## Data set on point defects in crystals that contain cobalt, with maximum shift of a host atom and maximum atomic spin moment

This entry records maximum shift of a host atom and maximum atomic spin moment of 7 point defects in crystals that contain cobalt. The values were calculated with PBEsol, using VASP.

| crystal | crystal structure | defect | max. shift of a host atom (Å) | max. spin moment of an atom (μB) |
|---|---|---|---|---|
| CoNi3 | I4/mmm | Ni-on-Co antisite, cell of 32 atoms | 0.01 | 1.73 |
| MnCoNi6 | P4/mmm | Ni-on-Co antisite, cell of 32 atoms | 0.01 | 3.23 |
| CoNiPt | P3m1 | Co-on-Pt antisite, cell of 27 atoms | 0.05 | 1.82 |
| Fe7Co | Im-3m | Co vacancy, cell of 31 atoms | 0.06 | 2.35 |
| Co3Sn2S2 | R-3m | Sn vacancy (8-fold site), cell of 27 atoms | 0.09 | 0.00 |
| TaCo3 | Cu3Au type | Ta vacancy, cell of 31 atoms | 0.10 | 1.04 |
| NaCoO2 | R-3m | H interstitial, cell of 29 atoms | 0.36 | 0.82 |

On the whole, a larger maximum shift of a host atom went with a smaller maximum atomic spin moment in this table. Against this tendency, the Co vacancy in Fe7Co had a larger maximum shift of a host atom than the Ni-on-Co antisite in CoNi3 (0.06 Å and 0.01 Å) but a larger maximum atomic spin moment (2.35 μB and 1.73 μB). Averaged over the 3 crystals that contain nickel, the maximum shift of a host atom was 0.02 Å. For the rest it was 0.15 Å.